**Density of states near the Fermi level, band gap and formation energy in crystals that contain calcium**

The following table contains calculated density of states near the Fermi level, band gap and formation energy for 11 crystals that contain calcium. The calculations used PBE as implemented in GPAW.

```
crystal     structure  DOS within 0.2 eV of the Fermi level (states/eV per atom)  band gap (eV)  formation energy (eV/atom)
CaZnSn2        P4/mmm                                                       0.48           0.00                     −0.2951
CaFe2P2        I4/mmm                                                       0.43           0.00                     −0.8385
CaCu2PbSe4     P4/mmm                                                       0.32           0.00                     −0.5446
Ca2CuSbO4      P4/mmm                                                       0.22           0.00                     −1.6524
CaMn2O3          Cmmm                                                       0.39           0.00                     −1.7734
CaCuSeO          Cmcm                                                       0.41           0.00                     −1.3013
CaPdSO           Pmmm                                                       0.64           0.00                     −1.1248
CaCoO2         P4/mmm                                                       0.75           0.00                     −1.8282
CaRu2PbO6       I-42m                                                       0.57           0.00                     −1.3405
Ca2Ga3Ag3          Pm                                                       0.47           0.00                     −0.3056
CaZrGa2Pb2       Amm2                                                       0.55           0.00                     −0.2425
```

The formation energy ranges from −1.8282 eV/atom for CaCoO2 to −0.2425 eV/atom for CaZrGa2Pb2. No clear relation between the formation energy and the density of states near the Fermi level is apparent in the table.

Whether each of these crystals can be prepared is not determined by such calculations. Some are known only as theoretical structures.